**Results for point defects in crystals that contain strontium: gap between filled and empty levels, maximum atomic spin moment, substitution energy and change in volume per atom**

For 6 point defects in crystals that contain strontium, the table gives the gap between filled and empty levels, maximum atomic spin moment, substitution energy and change in volume per atom calculated with r2SCAN+D3(BJ)-ATM in the unnamed code.

```
crystal	crystal structure	defect	gap between filled and empty levels (eV)	max. spin moment of an atom (μB)	substitution energy (eV)	change in volume (%)
Sr2ZnMoO6	I4/m	V-doped, cell of 40 atoms	0.000	0.093	0.95	-1.5
SrBi2O6	P-31m	Ti-doped, cell of 27 atoms	0.000	0.158	-4.89	-2.3
SrMoO4	I4_1/a	Ti-doped, cell of 24 atoms	0.642	0.693	2.30	0.5
Sr3Al2O6	I4/mmm	P-doped, cell of 44 atoms	1.219	0.431	7.96	4.2
Sr3V2O8	R-3m	Lu-doped, cell of 26 atoms	0.000	0.724	1.04	-2.4
SrTiO3	I4/mcm	Mo-doped, cell of 40 atoms	0.000	0.931	4.25	0.8
```

Substitution energy ranges from −4.89 eV for Ti-doped SrBi2O6 to 7.96 eV for P-doped Sr3Al2O6. The table shows a tendency for a higher substitution energy to go along with a larger change in volume per atom. Lu-doped Sr3V2O8 and V-doped Sr2ZnMoO6 go against this tendency. The substitution energy of Lu-doped Sr3V2O8 is higher (1.04 eV against 0.95 eV), but its change in volume per atom is smaller (−2.4 % against −1.5 %).